Crystals of space group I-4m2, with density, formation energy and mean nearest-neighbour distance

This table holds calculated density, formation energy and mean nearest-neighbour distance for 14 crystals of space group I-4m2. The method is MACE-MPA-0, and the program is MACE. The column with the mean atomic mass needs no calculation. The formula fixes it.

\begin{tabular}{lrrrr}
\hline
crystal & density (g/cm³) & formation energy (eV/atom) & mean nearest-neighbour distance (Å) & mean atomic mass (u) \\
\hline
HfCoPtSi2 & 11.2 & -0.7905 & 2.44 & 98 \\
SmGa3Ag & 7.8 & -0.4714 & 2.67 & 93 \\
ErNiCuSi2 & 7.5 & -0.7232 & 2.48 & 69 \\
FeNiB2 & 7.3 & -0.2874 & 1.94 & 34 \\
BaCoNiAs2 & 6.7 & -0.6196 & 2.56 & 81 \\
HfNbGe2O8 & 6.4 & -2.4615 & 1.83 & 45 \\
In3Sb2N & 6.0 & 0.1524 & 2.55 & 100 \\
GeSb2Se4 & 5.7 & -0.1611 & 2.82 & 90 \\
LuNbSi2O8 & 5.6 & -3.0554 & 1.73 & 38 \\
In2CuAsSe2 & 5.4 & -0.3797 & 2.56 & 88 \\
In3SbAs2 & 5.4 & -0.1913 & 2.72 & 103 \\
Sc5In2N7 & 4.3 & -1.1643 & 2.13 & 39 \\
ZrSO & 4.0 & -2.0268 & 2.27 & 46 \\
Al3SbAs2 & 3.9 & -0.3530 & 2.52 & 59 \\
\hline
\end{tabular}

The mean nearest-neighbour distance ranges from 1.73 Å for LuNbSi2O8 up to 2.82 Å for GeSb2Se4. Crystals with a larger mean nearest-neighbour distance mostly have a higher mean atomic mass too. HfCoPtSi2 and BaCoNiAs2 are one counterexample. The mean nearest-neighbour distance of BaCoNiAs2 (2.56 Å) is larger than that of HfCoPtSi2 (2.44 Å), but the mean atomic mass of BaCoNiAs2 (81 u) is lower than that of HfCoPtSi2 (98 u). The same thing happens with GeSb2Se4 and In3Sb2N. The mean nearest-neighbour distance of GeSb2Se4 is larger (2.82 Å against 2.55 Å), but its mean atomic mass, 90 u, is lower than that of In3Sb2N, which is 100 u. Same mean nearest-neighbour distance within a small margin, 2.56 Å for In2CuAsSe2 and 2.52 Å for Al3SbAs2, but a clear gap in mean atomic mass: 88 u and 59 u. These results say nothing about whether every crystal here can actually be made. Some exist only on paper.